**Films that contain oxygen: electron affinity, minimum direct gap and ionisation energy**

For 6 films that contain oxygen we calculated the electron affinity, minimum direct gap and ionisation energy with PBE in Quantum ESPRESSO, and the results are gathered in the table below. The crystal structures used here had been relaxed beforehand with r2SCAN.

| crystal | crystal structure | film | electron affinity (eV) | minimum direct gap (eV) | ionisation energy (eV) |
|---|---|---|---|---|---|
| In2O3(100) | C2/m | 17.4 Å | 5.49 | 0.81 | 6.30 |
| PbSO3(010) | P2_1/m | 8.0 Å | 3.42 | 2.60 | 5.94 |
| ZrSeO(100) | P4/nmm | 9.1 Å | 4.13 | 1.07 | 5.20 |
| MgZnO2(11-20) | P-6m2 | 7.0 Å | 3.38 | 2.39 | 4.76 |
| LaCuO2(11-20) | R-3m | 5.7 Å | 1.53 | 1.74 | 3.23 |
| Sr2PdO3(001) | Immm | 12.7 Å | 2.50 | 0.45 | 2.78 |

Looking at the ionisation energy, the values span from 2.78 eV for Sr2PdO3(001) to 6.30 eV for In2O3(100). On the whole, the electron affinity follows the ionisation energy: where the ionisation energy is higher, the electron affinity tends to be larger too. One exception to this is PbSO3(010), which has a higher ionisation energy than ZrSeO(100) (5.94 eV against 5.20 eV), yet its electron affinity of 3.42 eV is smaller than the 4.13 eV of ZrSeO(100).